# Values of minimum direct gaps for a set of crystals of space group I-42m that contain sulfur

The table lists minimum direct gaps for 9 crystals of space group I-42m that contain sulfur, calculated at the HSE06 level with VASP. A note on structures. These were relaxed with PBE before the calculations here. A note on the mass column. No calculation is needed for it. It comes from the chemical formula alone.

| crystal | mean atomic mass (u) | minimum direct gap (eV) |
|---|---|---|
| Li3PS4 | 22.50 | 3.98 |
| Na3PS4 | 28.52 | 4.07 |
| K3PS4 | 34.56 | 3.73 |
| Li2TiCu2S4 | 35.23 | 2.68 |
| NaMn2InS4 | 46.99 | 3.28 |
| Zr2HfTiS8 | 55.44 | 1.61 |
| Ag3PS4 | 60.35 | 2.35 |
| HfAg4S4 | 82.02 | 2.74 |
| HfAu4S4 | 121.62 | 0.68 |

Now compare mean atomic mass and minimum direct gap. Crystals with a higher mean atomic mass mostly have a smaller minimum direct gap. This is a tendency, not a strict rule. The trend does not hold for every pair. Compare HfAg4S4 with Zr2HfTiS8. The mean atomic mass of HfAg4S4 is 82.02 u, that of Zr2HfTiS8 is 55.44 u. But the minimum direct gap of HfAg4S4 is larger, at 2.74 eV against 1.61 eV.

Now group the crystals. Take the 3 that contain hafnium. Their minimum direct gap averages 1.68 eV. For the rest, the average is 3.35 eV. In this set, Na3PS4 has the largest minimum direct gap: 4.07 eV. HfAu4S4 lies at the other end, with 0.68 eV.